### Table of mean nearest-neighbour distance and lattice parameter c for crystals of the NiAs type

We have now calculated the mean nearest-neighbour distance and lattice parameter c for 18 crystals of the NiAs type, using CHGNet 0.3.0 in the chgnet package, and the results are collected in the table. The mean atomic mass is given by the formula of each crystal and is not an output of the calculations.

| crystal | mean nearest-neighbour distance (Å) | c (Å) | mean atomic mass (u) |
|---|---|---|---|
| NbC | 2.26 | 5.40 | 52.5 |
| HfP | 2.64 | 6.65 | 104.7 |
| ZrN | 2.31 | 5.51 | 52.6 |
| GaN | 2.15 | 5.13 | 41.9 |
| NbN | 2.22 | 5.48 | 53.5 |
| RhBi | 2.80 | 5.73 | 155.9 |
| AuSn | 2.90 | 5.78 | 157.8 |
| CrSb | 2.73 | 5.55 | 86.9 |
| GeTe | 3.02 | 7.50 | 100.1 |
| VP | 2.40 | 6.44 | 41.0 |
| VN | 2.06 | 5.13 | 32.5 |
| GaAs | 2.74 | 6.80 | 72.3 |
| ZnS | 2.56 | 5.90 | 48.7 |
| CoTe | 2.61 | 5.33 | 93.3 |
| NiS | 2.37 | 5.19 | 45.4 |
| RhSn | 2.71 | 5.69 | 110.8 |
| FeS | 2.30 | 5.07 | 44.0 |
| FeSi | 2.36 | 6.96 | 42.0 |

As a rough rule here, the larger the mean nearest-neighbour distance, the higher the mean atomic mass. A case that breaks the pattern is VP next to NbN. Its mean nearest-neighbour distance is larger, 2.40 Å compared with 2.22 Å, and still its mean atomic mass is lower, 41.0 u compared with 53.5 u. The mean nearest-neighbour distance ranges from 2.06 Å for VN up to 3.02 Å for GeTe.